Crystals of space group R3m that contain selenium: density of states near the Fermi level, density and Fermi velocity

This table collects the calculated density of states near the Fermi level, density and Fermi velocity of 7 crystals of space group R3m that contain selenium. All values come from PBE+D3(BJ) calculations carried out in VASP.

| crystal | DOS within 0.2 eV of the Fermi level (states/eV per atom) | density (g/cm³) | mean Fermi velocity (×10⁵ m/s) |
|---|---|---|---|
| ZrSeS | 0.2 | 4.885 | 1.875 |
| TiTeSe | 0.5 | 5.929 | 1.878 |
| VSe2 | 0.4 | 6.086 | 2.232 |
| VTeSe | 0.4 | 6.630 | 2.309 |
| Ni2TeSe | 0.7 | 7.219 | 4.611 |
| NiPtSe2 | 0.6 | 9.658 | 5.767 |
| AlAgSeO | 0.3 | 5.721 | 8.040 |

At 9.658 g/cm³, the density of NiPtSe2 is the highest in the table. The density of ZrSeS, at 4.885 g/cm³, is the lowest. Where the density of states near the Fermi level is higher, the density is generally higher too. TiTeSe is an exception: its density of states near the Fermi level is higher than that of VTeSe (0.5 states/eV per atom against 0.4 states/eV per atom), yet its density is lower (5.929 g/cm³ against 6.630 g/cm³).